**Table of formation energy and minimum direct gap for crystals of three elements**

What follows is a table of formation energy and minimum direct gap for 15 crystals of three elements, computed with HSE06 in VASP. I should add that the mean atomic mass was not calculated in the runs. You get it from the formula alone.

```
crystal                formation energy (eV/atom)  minimum direct gap (eV)  mean atomic mass (u)
LaAlO3 (R-3c)                             -3.5003                      5.5                    43
Ba4SrO5 (I4/m)                            -2.6355                      3.5                    72
BaNiF6 (R-3m)                             -2.6019                      4.0                    39
Sr5TeSe4 (I4/m)                           -2.1852                      3.3                    88
SrCdO2 (P4/mmm)                           -1.8841                      1.8                    58
ScAuS2 (R-3m)                             -1.3797                      3.1                    77
ZrZnN2 (P3m1)                             -1.0654                      4.0                    46
KNO3 (R3m)                                -1.0022                      5.1                    20
AlAgS2 (P-4m2)                            -0.8561                      2.7                    50
TiNiGe (half-Heusler)                     -0.7650                      1.9                    60
Zn2TeSe (P-4m2)                           -0.7202                      2.0                    84
Li2SnTe3 (Imm2)                           -0.6788                      1.3                    86
MgCd4Te5 (R3m)                            -0.6753                      1.7                   111
SnPb5S6 (C2/m)                            -0.5129                      0.6                   112
GaIn6Sb7 (R3)                             -0.2274                      0.3                   115
```

The formation energy and the minimum direct gap mostly move in opposite directions here, with a higher formation energy usually meaning a smaller minimum direct gap. An example that does not fit is KNO3, whose formation energy of -1.0022 eV/atom is higher than the -2.1852 eV/atom of Sr5TeSe4, while its minimum direct gap, at 5.1 eV, is larger than the 3.3 eV of Sr5TeSe4. Likewise, AlAgS2 has a higher formation energy than SrCdO2 (-0.8561 eV/atom and -1.8841 eV/atom), but the minimum direct gap of AlAgS2 is larger than that of SrCdO2, with 2.7 eV against 1.8 eV. The 4 crystals that contain oxygen have a mean formation energy of -2.2555 eV/atom, the others one of -1.0607 eV/atom. Of the crystals in the table, GaIn6Sb7 has the highest formation energy (-0.2274 eV/atom) and LaAlO3 the lowest formation energy (-3.5003 eV/atom).